## Crystals that contain strontium: density and volume per atom

Using UPET with PET-OMat-S, we calculated the density and volume per atom of 10 crystals that contain strontium. The table summarises these values. The mean atomic mass is simply worked out from the formula, so it is not a result of the calculations.

| crystal | structure | density (g/cm³) | mean atomic mass (u) | volume per atom (Å³) |
|---|---|---|---|---|
| SrCa | Pmmm | 2.2 | 63.8 | 48.173 |
| Sr2LiPt | Cm | 4.8 | 94.3 | 32.786 |
| SrHg | CsCl type | 7.4 | 144.1 | 32.303 |
| Sr2NbInS6 | Pmm2 | 3.6 | 57.5 | 26.488 |
| Sr2CuWS6 | Fm-3m | 4.7 | 61.5 | 21.797 |
| Sr2H2BrCl | P4mm | 3.8 | 48.8 | 21.326 |
| SrZn2N2 | P-3m1 | 5.9 | 49.3 | 13.856 |
| SrLaNiO4 | Cmcm | 6.2 | 49.9 | 13.322 |
| Sr2ZnWO6 | Fm-3m | 6.6 | 52.0 | 13.125 |
| Sr2ZnWO6 | P2_1/c | 6.6 | 52.0 | 13.080 |

There is a general tendency for the mean atomic mass to be higher in crystals whose volume per atom is larger. Compare Sr2H2BrCl with Sr2ZnWO6 (P2_1/c). Although the volume per atom of Sr2H2BrCl (21.326 Å³) is larger than that of Sr2ZnWO6 (P2_1/c) (13.080 Å³), the mean atomic mass of Sr2H2BrCl (48.8 u) is lower than that of Sr2ZnWO6 (P2_1/c) (52.0 u). The largest volume per atom in the table belongs to SrCa (48.173 Å³). The smallest volume per atom belongs to Sr2ZnWO6 (P2_1/c) (13.080 Å³). Averaged over the 3 crystals that contain oxygen, the volume per atom is 13.176 Å³, compared with 28.104 Å³ for the remaining crystals.